For 14 crystals that contain titanium, the density of states near the Fermi level and volume per atom given here were obtained from HISS calculations carried out with the unnamed code.

| crystal | structure | DOS within 0.2 eV of the Fermi level (states/eV per atom) | volume per atom (Å³) |
|---|---|---|---|
| Ti2In | P6_3/mmc | 0.58 | 18.1 |
| Ti3Cu2W | P4/mmm | 0.82 | 15.0 |
| ZrTiSi3Ge | C2 | 0.26 | 15.4 |
| Ti5Ir3 | P4/mmm | 0.20 | 14.9 |
| Ti2Al | P6_3/mmc | 0.65 | 16.2 |
| TiAlAg2 | P4/mmm | 0.34 | 16.9 |
| TiSi2 | Fddd | 0.26 | 13.7 |
| TiTa2N | P4/nmm | 0.36 | 14.0 |
| TiTaSi3Ge | C2 | 0.18 | 14.4 |
| ZrTi2C3 | Immm | 0.09 | 10.9 |
| Ti5Ru3 | P4/mmm | 0.49 | 14.7 |
| TiTaW2 | Heusler | 0.95 | 16.2 |
| Ti5Al2C3 | R-3m | 0.21 | 12.8 |
| Ti4C3O | Cmmm | 0.21 | 9.8 |

Among the entries, TiTaW2 has the highest density of states near the Fermi level at 0.95 states/eV per atom, while ZrTi2C3 has the lowest, at 0.09 states/eV per atom. There is a general tendency for the density of states near the Fermi level to be higher in crystals whose volume per atom is larger. TiAlAg2 and Ti3Cu2W go against this: TiAlAg2 has the larger volume per atom of the two (16.9 Å³ against 15.0 Å³), yet its density of states near the Fermi level is lower (0.34 states/eV per atom against 0.82 states/eV per atom). For the 3 crystals that contain carbon, the mean density of states near the Fermi level comes to 0.17 states/eV per atom, and for the others to 0.46 states/eV per atom.